# Films with (100) faces: computed band gap and electron affinity

The table below lists the band gap and electron affinity of 17 films with (100) faces, all calculated with HSE06@PBE in GPAW. All calculations start from structures relaxed earlier with PBEsol.

```json
[
  {"crystal": "IrSbTe(100)", "crystal structure": "Pca2_1", "film": "6.4 Å", "band gap (eV)": 0.790, "electron affinity (eV)": 4.378},
  {"crystal": "AlIn2As3(100)", "crystal structure": "I-4m2", "film": "6.3 Å", "band gap (eV)": 0.826, "electron affinity (eV)": 4.505},
  {"crystal": "SrCdSbF(100)", "crystal structure": "P4/nmm", "film": "4.4 Å", "band gap (eV)": 0.889, "electron affinity (eV)": 3.003},
  {"crystal": "GaIn4P5(100)", "crystal structure": "Imm2", "film": "6.1 Å", "band gap (eV)": 1.145, "electron affinity (eV)": 4.491},
  {"crystal": "Te8Se(100)", "crystal structure": "C2", "film": "7.4 Å", "band gap (eV)": 1.213, "electron affinity (eV)": 3.857},
  {"crystal": "Si3Ge(100)", "crystal structure": "C2/m", "film": "19.0 Å, H-capped", "band gap (eV)": 1.352, "electron affinity (eV)": 3.590},
  {"crystal": "HfSnS4(100)", "crystal structure": "P2_1", "film": "12.4 Å", "band gap (eV)": 1.363, "electron affinity (eV)": 5.661},
  {"crystal": "Zn2HgSe3(100)", "crystal structure": "Imm2", "film": "6.1 Å", "band gap (eV)": 2.337, "electron affinity (eV)": 3.833},
  {"crystal": "Bi2SO2(100)", "crystal structure": "I4/mmm", "film": "7.6 Å", "band gap (eV)": 2.436, "electron affinity (eV)": 3.051},
  {"crystal": "Zn3Te2Se(100)", "crystal structure": "Imm2", "film": "8.4 Å", "band gap (eV)": 2.762, "electron affinity (eV)": 3.119},
  {"crystal": "LiGaS2(100)", "crystal structure": "Pmn2_1", "film": "9.5 Å", "band gap (eV)": 3.509, "electron affinity (eV)": 3.340},
  {"crystal": "MgZnO2(100)", "crystal structure": "Pmn2_1", "film": "9.8 Å", "band gap (eV)": 3.882, "electron affinity (eV)": 3.344},
  {"crystal": "Nb2O5(100)", "crystal structure": "C2/m", "film": "6.4 Å", "band gap (eV)": 3.908, "electron affinity (eV)": 3.102},
  {"crystal": "PbClF(100)", "crystal structure": "P4/nmm", "film": "4.1 Å", "band gap (eV)": 4.843, "electron affinity (eV)": 2.952},
  {"crystal": "AlGaO3(100)", "crystal structure": "C2/m", "film": "11.8 Å", "band gap (eV)": 5.080, "electron affinity (eV)": 3.436},
  {"crystal": "SrBrF(100)", "crystal structure": "P4/nmm", "film": "8.4 Å", "band gap (eV)": 5.449, "electron affinity (eV)": 1.375},
  {"crystal": "K2MgCl4(100)", "crystal structure": "I4/mmm", "film": "7.4 Å", "band gap (eV)": 5.544, "electron affinity (eV)": 1.507}
]
```

A tendency can be seen for the band gap to be smaller in crystals whose electron affinity is larger. AlGaO3(100) and SrCdSbF(100) run against this tendency: the electron affinity of AlGaO3(100) is larger (3.436 eV against 3.003 eV), yet its band gap is larger (5.080 eV against 0.889 eV).